# Minimum direct gap, density and lattice parameter a for a set of crystals with the rock-salt structure

For 7 crystals with the rock-salt structure, the minimum direct gap, density and lattice parameter a were calculated with PBE, using CP2K, and the results are collected in the following table. It should be kept in mind that the mean atomic mass depends only on the formula and is not a computed result.

| crystal | minimum direct gap (eV) | mean atomic mass (u) | density (g/cm³) | a (Å) |
|---|---|---|---|---|
| CsCl | 4.77 | 84 | 3.108 | 7.112 |
| TlI | 2.11 | 166 | 6.100 | 7.118 |
| RbF | 5.51 | 52 | 3.633 | 5.759 |
| KI | 3.73 | 83 | 3.008 | 7.157 |
| KF | 5.92 | 29 | 2.401 | 5.437 |
| CsF | 5.41 | 76 | 4.305 | 6.166 |
| InI | 1.26 | 121 | 4.610 | 7.036 |

Of the crystals listed, TlI has the highest density (6.100 g/cm³), while KF has the lowest density (2.401 g/cm³). As a rule, though not without exceptions, the density is higher for those crystals whose mean atomic mass is higher.

Exceptions do occur. For CsCl, a mean atomic mass of 84 u is found together with a density of 3.108 g/cm³, and for CsF, a mean atomic mass of 76 u together with a density of 4.305 g/cm³. Thus CsCl has the higher mean atomic mass, but its density is lower. For CsCl, the volume per atom is 44.974 Å³, whereas for CsF it is 29.298 Å³. This difference is large enough that CsCl is the less dense crystal, even though its atoms are heavier on average. If the crystals that contain iodine are taken separately, 3 in number, their mean density is found to be 4.573 g/cm³, compared with 3.362 g/cm³ for the remainder. If one element is taken down its group as in KF 2.401 g/cm³, RbF 3.633 g/cm³, CsF 4.305 g/cm³, each step is accompanied by a rise in density.